## Table of distance to the site's neighbours and change in volume per atom for point defects in crystals that contain ruthenium

We calculated the distance to the site's neighbours and change in volume per atom of 9 point defects in crystals that contain ruthenium with r2SCAN+SOC, using the unnamed code. The results are listed below.

| crystal | crystal structure | defect | mean distance to neighbours (Å) | change in volume (%) |
|---|---|---|---|---|
| Ru | hcp | 6.25% Ag | 2.728 | 1.485 |
| TiNbAl2Ru4 | R-3m | Hf-doped, cell of 32 atoms | 2.681 | 0.492 |
| VRu | CsCl type | Nb-doped, cell of 32 atoms | 2.701 | 1.258 |
| Ti4AlRu5 | P4/mmm | 12.5% Hf | 2.861 | 1.782 |
| Al6Ni3PtRu2 | P4/mmm | 8.33% Ge | 2.747 | 0.511 |
| Ru3Mo | P6_3/mmc | 16.7% V | 2.685 | -0.595 |
| AlRu | CsCl type | 12.5% Sb | 2.628 | 2.772 |
| RuSi | CsCl type | In-doped, cell of 32 atoms | 2.631 | 1.974 |
| NbAlRu2 | Heusler | Ga-doped, cell of 32 atoms | 2.676 | 0.016 |

Sorting the rows by distance to the site's neighbours leaves the change in volume per atom without any recognisable pattern. Of all entries, AlRu with 12.5% Sb has the largest change in volume per atom (2.772 %) and Ru3Mo with 16.7% V the smallest change in volume per atom (-0.595 %).